# The calculated maximum atomic spin moment, gap between filled and empty levels and distance to the site's neighbours of a set of point defects in crystals that contain indium

What follows is a set of 9 point defects in crystals that contain indium, with the maximum atomic spin moment, gap between filled and empty levels and distance to the site's neighbours of each worked out by calculation with r2SCAN in the unnamed code.

```
crystal    crystal structure                             defect  max. spin moment of an atom (μB)  gap between filled and empty levels (eV)  mean distance to neighbours (Å)
GaInCu2O4               Pmma         Hg-doped, cell of 32 atoms                              0.11                                      0.00                            2.305
CuInS2                 I-42d         Ni-doped, cell of 40 atoms                              1.35                                      0.00                            2.261
InAg2BiS4             Pmn2_1         Hg-doped, cell of 32 atoms                              0.09                                      0.00                            2.574
InN                 wurtzite                           12.5% Mn                              3.52                                      0.00                            2.010
InSb             zinc blende                           6.25% Gd                              7.13                                      0.27                            2.999
In2O3                   R-3c         Au-doped, cell of 30 atoms                              0.88                                      0.57                            2.227
GaInSe2                    –  Pb-doped, sheet, cell of 32 atoms                              0.15                                      0.60                            2.874
Mg2InAgS4              I-42m                              5% Bi                              0.31                                      0.73                            2.827
Sc2AlInO6                 R3         Er-doped, cell of 40 atoms                              2.94                                      3.44                            2.245
```

For maximum atomic spin moment, InSb with 6.25% Gd sits at the upper end of the table with 7.13 μB and Hg-doped InAg2BiS4 at the lower end with 0.09 μB. As far as this table goes, the maximum atomic spin moment and the distance to the site's neighbours seem to be unrelated.